Crystals of two elements: product of resistivity and mean free path and volume per atom

Using the unnamed code with r2SCAN, we computed the product of resistivity and mean free path and volume per atom of 15 crystals of two elements. The table gives the values.

| crystal | resistivity × mean free path (×10⁻¹⁶ Ω m²) | volume per atom (Å³) |
|---|---|---|
| VW (CsCl type) | 5.7 | 14.417 |
| NiCu (P4/mmm) | 6.5 | 10.866 |
| AuPd3 (Cu3Au type) | 7.0 | 15.549 |
| ZnCu (Pmma) | 7.2 | 12.451 |
| BeNi (CsCl type) | 7.4 | 8.669 |
| W3Mo2 (I4/mmm) | 7.9 | 15.795 |
| CoRu2 (P-62m) | 8.4 | 12.433 |
| AgPt (P4/nmm) | 9.0 | 16.122 |
| BaRh2 (cubic Laves) | 9.8 | 20.226 |
| Ag3Pd (Cu3Au type) | 10.0 | 16.596 |
| Cu3Sn (Fm-3m) | 10.1 | 14.060 |
| In2Rh (P4/mmm) | 11.3 | 21.111 |
| SrZn5 (P6/mmm) | 12.5 | 18.177 |
| In3Pt2 (P-3m1) | 18.6 | 20.112 |
| ZrTi (P-6m2) | 18.8 | 20.366 |

On the whole, the volume per atom tended to be larger where the product of resistivity and mean free path was larger. Comparing BeNi with VW gave an exception. BeNi had a larger product of resistivity and mean free path, 7.4 ×10⁻¹⁶ Ω m² against 5.7 ×10⁻¹⁶ Ω m², and still a volume per atom that was smaller, 8.669 Å³ against 14.417 Å³.